Distance to the site's neighbours and change in volume per atom in vanadium-doped crystals that contain oxygen

Below are distance to the site's neighbours and change in volume per atom for 13 vanadium-doped crystals that contain oxygen. All values come from PBEsol calculations run in VASP.

| crystal | crystal structure | defect | mean distance to neighbours (Å) | change in volume (%) |
|---|---|---|---|---|
| LiGaPb2O6 | P-31m | V-doped, cell of 30 atoms | 1.986 | -0.539 |
| Ti2MnNiO6 | R3 | V-doped, cell of 40 atoms | 1.935 | -0.559 |
| ReWO6 | P4/mbm | V-doped, cell of 32 atoms | 1.885 | -0.611 |
| SrTiO3 | I4/mcm | V-doped, cell of 40 atoms | 1.908 | -0.658 |
| ReMoO6 | P4mm | V-doped, cell of 32 atoms | 1.887 | -0.664 |
| BaTi2PbO6 | I4mm | V-doped, cell of 30 atoms | 1.903 | -0.665 |
| OsO2 | P4_2/mnm | V-doped, cell of 24 atoms | 1.939 | -0.785 |
| W3MoO12 | P4mm | V-doped, cell of 32 atoms | 1.835 | -0.793 |
| HfWO4 | Cmmm | V-doped, cell of 24 atoms | 2.012 | -1.347 |
| Mg2SnO4 | spinel | V-doped, cell of 28 atoms | 1.795 | -1.712 |
| Ba2SrSn3O9 | P4/mmm | V-doped, cell of 30 atoms | 1.951 | -2.130 |
| Ni3TeO6 | R3 | V-doped, cell of 40 atoms | 1.931 | -2.517 |
| HfSn3O8 | Pmmm | V-doped, cell of 24 atoms | 1.960 | -2.553 |

V-doped HfWO4 and V-doped Mg2SnO4 mark the two ends of the range in distance to the site's neighbours, with 2.012 Å and 1.795 Å. No consistent trend connects the changes in volume per atom to the distances to the site's neighbours in this set. Similar distance to the site's neighbours does not mean similar change in volume per atom: V-doped Ti2MnNiO6 and V-doped Ni3TeO6 have distances to the site's neighbours of 1.935 Å and 1.931 Å, yet changes in volume per atom of -0.559 % and -2.517 %.